### Elastic constant C12, elastic constant C44, lattice parameter a and shear modulus of crystals with the half-Heusler structure from calculation

Collected here are the elastic constant C12, elastic constant C44, lattice parameter a and shear modulus of 7 crystals with the half-Heusler structure. None of the values is taken from experiment, since each was obtained in a PBEsol calculation with VASP 6.6.1.

| crystal | C12 (GPa) | C44 (GPa) | a (Å) | shear modulus (GPa) |
|---|---|---|---|---|
| YAuSn | 65 | 48.1 | 6.6366 | 44.6 |
| LiAgSe | 44 | 22.5 | 6.1453 | 19.1 |
| NbRuSb | 138 | 70.3 | 6.1217 | 71.0 |
| LiCdN | 47 | 14.6 | 5.3107 | 30.5 |
| LiAgS | 47 | 24.0 | 5.8979 | 22.8 |
| LiAgTe | 39 | 21.0 | 6.5015 | 15.8 |
| NiPtSi | 189 | 61.6 | 5.4830 | 46.3 |

A general tendency emerges from the data, in that a higher shear modulus is usually found in crystals with a higher elastic constant C12. One pair that departs from this trend is NiPtSi and NbRuSb. Although the elastic constant C12 of NiPtSi is higher (189 GPa compared with 138 GPa), its shear modulus of 46.3 GPa is lower than the 71.0 GPa found for NbRuSb. The mean elastic constant C12 amounts to 44 GPa among the 4 crystals that contain lithium and to 131 GPa among the remaining ones.